## Calculated formation energy, birefringence and maximum zone-centre phonon frequency without LO shift for crystals that contain nitrogen

For 8 crystals that contain nitrogen, the formation energy, birefringence and maximum zone-centre phonon frequency without LO shift were calculated with r2SCAN+D3(BJ) using the unnamed code. The values are given below.

```
crystal    structure  formation energy (eV/atom)  birefringence, extraordinary less ordinary index  max. phonon at Γ, no LO shift (cm⁻¹)
CuSeCN        P6_3mc                      0.2638                                            0.4503                                2199.4
CuCSN         P6_3mc                      0.1012                                            0.5769                                2212.7
CdCN2           R-3m                     −0.0636                                            0.6521                                2051.8
Cd2SiGeN4        I-4                     −0.4568                                           −0.0479                                 867.8
Ba2SiGeN4        I-4                     −1.0048                                           −0.1020                                 894.5
Mg2SiGeN4        I-4                     −1.0795                                            0.0727                                 836.5
Sr2SiGeN4        I-4                     −1.0936                                           −0.0923                                 869.6
Ca2SiGeN4        I-4                     −1.1875                                           −0.0607                                 864.3
```

Of all entries, CuCSN has the highest maximum zone-centre phonon frequency without LO shift, at 2212.7 cm⁻¹, while Mg2SiGeN4 has the lowest maximum zone-centre phonon frequency without LO shift, at 836.5 cm⁻¹. Formation energy and maximum zone-centre phonon frequency without LO shift follow each other loosely: the crystals with a higher formation energy are mostly those with a higher maximum zone-centre phonon frequency without LO shift. An exception is found for CuSeCN and CuCSN: CuSeCN has the higher formation energy of the two (0.2638 eV/atom against 0.1012 eV/atom), yet its maximum zone-centre phonon frequency without LO shift is lower (2199.4 cm⁻¹ against 2212.7 cm⁻¹). The series Mg2SiGeN4 836.5 cm⁻¹, Ca2SiGeN4 864.3 cm⁻¹, Sr2SiGeN4 869.6 cm⁻¹, Ba2SiGeN4 894.5 cm⁻¹ differs only in one element, taken from successive rows of the same group. The maximum zone-centre phonon frequency without LO shift rises steadily along it. When only the 5 crystals that contain germanium are considered, the mean maximum zone-centre phonon frequency without LO shift is 866.5 cm⁻¹. The rest average 2154.6 cm⁻¹.